# Formation energy and minimum direct gap of crystals of space group I4/m that contain oxygen

For 7 crystals of space group I4/m that contain oxygen we compute the formation energy and minimum direct gap with PBEsol, using VASP, and collect the results in the table below. The formula of each crystal fixes its mean atomic mass, so this column is not a computed result.

| crystal | formation energy (eV/atom) | minimum direct gap (eV) | mean atomic mass (u) |
|---|---|---|---|
| LaTaPb2O6 | -2.343 | 1.811 | 83 |
| Ba2NbBiO6 | -2.600 | 2.188 | 67 |
| Sr2NbBiO6 | -2.557 | 2.114 | 57 |
| Ca2TaBiO6 | -2.539 | 2.394 | 57 |
| Ca2NbBiO6 | -2.483 | 1.990 | 48 |
| Sr2CaMoO6 | -2.790 | 2.407 | 41 |
| TiO2 | -3.123 | 2.267 | 27 |

The minimum direct gap and the formation energy largely run against each other: where the minimum direct gap is larger, the formation energy is usually lower. Compare Ca2TaBiO6 with Ba2NbBiO6. The minimum direct gap of Ca2TaBiO6 is larger (2.394 eV against 2.188 eV), while its formation energy is higher (-2.539 eV/atom against -2.600 eV/atom). Among these crystals, Sr2CaMoO6 has the largest minimum direct gap, 2.407 eV, and LaTaPb2O6 the smallest, 1.811 eV.